This brief collects calculated values of change in volume per atom and distance to the site's neighbours for 10 point defects in crystals that contain indium. All calculations were done with PET-OMat-S in UPET 0.3.1.

| crystal | crystal structure | defect | change in volume (%) | mean distance to neighbours (Å) |
|---|---|---|---|---|
| In2AsN | P-4m2 | 25% Si | 7.7 | 2.58 |
| InCoO3 | P6_3/mmc | Zn-doped, cell of 30 atoms | 1.4 | 2.06 |
| MgInBr3 | Pnma | 8.33% Te | 1.3 | 2.98 |
| BaIn4Si3 | P4/mmm | 8.33% Ge | 0.5 | 2.99 |
| AlGaIn3Sb5 | Cm | Cd-doped, cell of 30 atoms | -0.3 | 2.83 |
| LuInAu2 | Heusler | 12.5% Sc | -0.6 | 2.94 |
| Al2InSbAs2 | P3m1 | 25% Se | -1.3 | 2.70 |
| AlGaIn2O6 | R3 | 25% Zn | -1.6 | 2.15 |
| GaInSbAs | R3m | S-doped, cell of 28 atoms | -2.1 | 2.62 |
| In4As3P | R3m | C-doped, cell of 32 atoms | -3.5 | 2.26 |

In this table, the change in volume per atom and the distance to the site's neighbours show no clear relation to each other. The largest distance to the site's neighbours in the table belongs to BaIn4Si3 with 8.33% Ge, at 2.99 Å, and the smallest to Zn-doped InCoO3, at 2.06 Å.